The following data cover 7 crystals of space group P4/mcc that contain oxygen. For each, the table gives the lattice parameter c and mean nearest-neighbour distance, calculated with SevenNet-0 in SevenNet.

| crystal | c (Å) | mean nearest-neighbour distance (Å) |
|---|---|---|
| Sr2ZrRuO6 | 8.34 | 2.1558 |
| Sr2HfRuO6 | 8.24 | 2.1519 |
| Sr2RuSnO6 | 8.21 | 2.1463 |
| Sr2NbRuO6 | 8.24 | 2.1397 |
| Sr2ZrTiO6 | 8.26 | 2.1345 |
| Sr2NiTeO6 | 8.20 | 2.0938 |
| La2ScAlO6 | 8.05 | 2.0646 |

The lattice parameter c and the mean nearest-neighbour distance tend to go together here. Where the lattice parameter c is larger, the mean nearest-neighbour distance is mostly larger as well. Compare Sr2ZrTiO6 with Sr2RuSnO6: the lattice parameter c of Sr2ZrTiO6 is larger (8.26 Å against 8.21 Å), while its mean nearest-neighbour distance is smaller (2.1345 Å against 2.1463 Å). This runs against the tendency. The largest mean nearest-neighbour distance in the table belongs to Sr2ZrRuO6 (2.1558 Å). The smallest mean nearest-neighbour distance belongs to La2ScAlO6 (2.0646 Å).